Listed below are 14 crystals of three elements with their density and minimum direct gap, as calculated with r2SCAN in the unnamed plane-wave code.

| crystal | structure | density (g/cm³) | minimum direct gap (eV) |
|---|---|---|---|
| Mg5SeS4 | C2/m | 3.00 | 3.22 |
| GeSnS4 | I-4 | 3.33 | 2.59 |
| Ga2CdS4 | I-4 | 3.95 | 2.72 |
| Mg6Se5S | C2/m | 3.96 | 2.69 |
| CaCu2S2 | I4/mmm | 4.60 | 1.39 |
| SrTiO3 | P6_3/mmc | 4.94 | 2.24 |
| CdSn5S6 | C2/m | 5.13 | 0.54 |
| Zn2CdTe3 | P6_3mc | 5.64 | 1.37 |
| TiSnO4 | I4_1md | 5.66 | 2.20 |
| Zr3GeO8 | I4/mmm | 6.22 | 0.29 |
| AlIn4N5 | R3m | 6.35 | 0.30 |
| Sr3PbO4 | Pm-3m | 6.42 | 1.85 |
| Pb4TeS3 | R-3m | 7.66 | 0.80 |
| Pb3Se2S | Immm | 7.87 | 0.66 |

A larger minimum direct gap mostly went together with a lower density. Not every crystal followed this tendency. Sr3PbO4, with a minimum direct gap of 1.85 eV, had a larger minimum direct gap than CdSn5S6 (0.54 eV), yet its density of 6.42 g/cm³ was higher than the 5.13 g/cm³ of CdSn5S6. Of the crystals listed, Mg5SeS4 had the largest minimum direct gap, 3.22 eV, and Zr3GeO8 had the smallest minimum direct gap, 0.29 eV.